**Density and c-axis product of resistivity and mean free path for a set of crystals that contain titanium**

Here we look at 7 crystals that contain titanium. For each one, the density and c-axis product of resistivity and mean free path were calculated with r2SCAN, using the unnamed plane-wave code.

```
crystal   structure  density (g/cm³)  c-axis product of resistivity and mean free path (×10⁻¹⁶ Ω m²)
Ti2In        I4/mmm             6.27                                                           16.80
Zr2TiC3       P-3m1             6.09                                                           25.80
TiMoN           R3m             7.20                                                           10.71
HfTiCN          R3m             9.55                                                            9.69
TiVCN           R3m             5.60                                                           14.69
TiNb2Ru3     P4/mmm             9.72                                                            6.99
Ti3AlRu2     P4/mmm             6.93                                                           16.44
```

The density ranges from 5.60 g/cm³ for TiVCN up to 9.72 g/cm³ for TiNb2Ru3. The c-axis product of resistivity and mean free path and the density tend to move in opposite directions in this table, although not without exception. Not every pair follows this. The density of Ti2In (6.27 g/cm³) is higher than that of TiVCN (5.60 g/cm³), even though Ti2In has a larger c-axis product of resistivity and mean free path, 16.80 ×10⁻¹⁶ Ω m² against 14.69 ×10⁻¹⁶ Ω m².